Computed gap between filled and empty levels, maximum atomic orbital moment and maximum atomic spin moment of selected point defects in crystals that contain oxygen

For 17 point defects in crystals that contain oxygen, we calculated the gap between filled and empty levels, maximum atomic orbital moment and maximum atomic spin moment with PBEsol+SOC, using VASP, and collect the results in the following table. We did not relax the structures again. They had already been relaxed with HSE06.

| crystal | crystal structure | defect | gap between filled and empty levels (eV) | max. orbital moment of an atom (μB) | max. spin moment of an atom (μB) |
|---|---|---|---|---|---|
| Li3NbO4 | I-43m | N-doped, cell of 32 atoms | 0.39 | 0.001 | 0.456 |
| LaVO4 | P2_1/c | Hf-doped, cell of 24 atoms | 0.42 | 0.002 | 0.497 |
| PbTiO3 | P4mm | 25% V | 0.62 | 0.043 | 0.889 |
| LiTaO3 | R3c | 25% Ga | 0.06 | 0.003 | 0.522 |
| LiH3C3N3ClO3 | R3m | H vacancy, cell of 27 atoms | 0.75 | 0.010 | 0.398 |
| MgWO4 | P2/c | P-doped, cell of 24 atoms | 0.42 | 0.072 | 0.549 |
| MgO | rock salt | Pd-doped, cell of 54 atoms | 0.86 | 0.164 | 1.210 |
| Ta2O5 | Pmmn | 25% Cr | 0.59 | 0.014 | 0.971 |
| Al2O3 | R-3c | Fe-doped, cell of 40 atoms | 0.89 | 0.018 | 3.991 |
| LaTaO4 | Cmc2_1 | Sn-doped, cell of 24 atoms | 0.32 | 0.004 | 0.502 |
| KPH2O4 | Fdd2 | Si-doped, cell of 32 atoms | 0.28 | 0.005 | 0.374 |
| MgO2 | Pa-3 | Bi-doped, cell of 48 atoms | 1.04 | 0.000 | 0.388 |
| CaMoO4 | I4_1/a | P-doped, cell of 24 atoms | 0.49 | 0.003 | 0.294 |
| SiO2 | P3_221 | Mg-doped, cell of 27 atoms | 0.60 | 0.002 | 0.383 |
| YTaO4 | C2/c | Mo-doped, cell of 24 atoms | 0.19 | 0.037 | 0.743 |
| In2O3 | R-3c | 25% Cu | 0.24 | 0.082 | 0.876 |
| PdN2O6 | – | N vacancy, sheet, cell of 35 atoms | 0.90 | 0.005 | 0.318 |

For these crystals, the gap between filled and empty levels and the maximum atomic spin moment appear to vary independently of each other. The 4 crystals that contain tantalum have a mean gap between filled and empty levels of 0.29 eV, compared with 0.61 eV for the remaining crystals.